Overview of longitudinal speed of sound and transverse speed of sound in crystals of two elements

The longitudinal speed of sound and transverse speed of sound shown here for 8 crystals of two elements come from r2SCAN calculations run in GPAW.

```
crystal     structure  longitudinal speed of sound (km/s)  transverse speed of sound (km/s)
LiAu3      Cu3Au type                                 3.2                               1.3
GaPd        CsCl type                                 4.4                               1.7
Zn2Ge    antifluorite                                 4.0                               1.8
Nb3Ag           Fm-3m                                 4.9                               2.0
SiGe7            Amm2                                 5.1                               3.0
GaRu        CsCl type                                 5.9                               3.1
Ca2Si    antifluorite                                 6.2                               3.7
NbS            I4_1md                                 7.0                               3.9
```

The table shows a tendency for a higher longitudinal speed of sound to go along with a higher transverse speed of sound. GaPd and Zn2Ge go against this tendency. The longitudinal speed of sound of GaPd is higher (4.4 km/s against 4.0 km/s), but its transverse speed of sound is lower (1.7 km/s against 1.8 km/s). With 3.9 km/s, NbS has the highest transverse speed of sound listed, while LiAu3 has the lowest at 1.3 km/s.